### Calculated density of states near the Fermi level, distance to the site's neighbours and change in volume per atom for zinc-doped crystals

This table covers density of states near the Fermi level, distance to the site's neighbours and change in volume per atom for 20 zinc-doped crystals. The numbers come from calculations. They were run in the unnamed plane-wave code with PBE.

| crystal | crystal structure | defect | DOS within 0.4 eV of the Fermi level (states/eV per atom) | mean distance to neighbours (Å) | change in volume (%) |
|---|---|---|---|---|---|
| Ni3Pt2 | C2/m | Zn-doped, cell of 30 atoms | 1.4 | 2.66 | 0.6 |
| Co2NiSi6 | I4/mmm | Zn-doped, cell of 36 atoms | 0.2 | 2.46 | 1.7 |
| CoNi4Si10 | Immm | Zn-doped, cell of 30 atoms | 0.3 | 2.48 | 3.1 |
| Al4NiCuPt2 | Amm2 | Zn-doped, cell of 32 atoms | 0.3 | 2.81 | 0.1 |
| Al2CoPt | P4/mmm | Zn-doped, cell of 32 atoms | 0.4 | 2.79 | -0.1 |
| GaB2Sb2As | P3m1 | Zn-doped, cell of 24 atoms | 0.1 | 2.48 | 3.3 |
| TiTaAlC | P-3m1 | Zn-doped, cell of 32 atoms | 0.3 | 2.98 | 0.1 |
| AlGaFeCo | P4mm | Zn-doped, cell of 32 atoms | 0.8 | 2.49 | 0.2 |
| Pt2SiGe | Pmc2_1 | Zn-doped, cell of 32 atoms | 0.3 | 2.75 | -0.1 |
| Ni2B | I4/mcm | Zn-doped, cell of 24 atoms | 0.6 | 2.51 | 1.4 |
| Ag6SnSb | Pmm2 | Zn-doped, cell of 32 atoms | 0.3 | 2.94 | -1.5 |
| ZrSi2 | Cmcm | Zn-doped, +1.2% biaxial strain in the (001) plane, cell of 30 atoms | 0.2 | 2.76 | 0.1 |
| Fe4Co3Ni | Im-3m | Zn-doped, cell of 32 atoms | 0.9 | 2.50 | 0.5 |
| TaAlRu2 | P4/mmm | Zn-doped, cell of 32 atoms | 0.2 | 2.69 | 0.2 |
| Co3Cu3Se2S4 | P3m1 | Zn-doped, cell of 36 atoms | 0.7 | 2.38 | 2.2 |
| Pt3IrSi4 | Pm | Zn-doped, cell of 32 atoms | 0.2 | 2.65 | 0.2 |
| PdSi | Pnma | Zn-doped, cell of 32 atoms | 0.3 | 2.65 | 0.0 |
| MgIn3 | I4/mmm | Zn-doped, cell of 36 atoms | 0.5 | 3.21 | -1.2 |
| Co9S8 | Fm-3m | Zn-doped, cell of 34 atoms | 0.5 | 2.43 | 1.8 |
| InSb | Cmcm | Zn-doped, cell of 24 atoms | 0.4 | 3.12 | -1.5 |

Split the table into two groups. The 7 crystals that contain cobalt have a mean change in volume per atom of 1.3 %. The rest average 0.1 %. The change in volume per atom and the distance to the site's neighbours tend to move in opposite directions. A larger change in volume per atom usually comes with a smaller distance to the site's neighbours. An exception is Zn-doped TiTaAlC compared with Zn-doped Pt2SiGe. Its change in volume per atom is larger: 0.1 % versus -0.1 %. Its distance to the site's neighbours is larger: 2.98 Å versus 2.75 Å.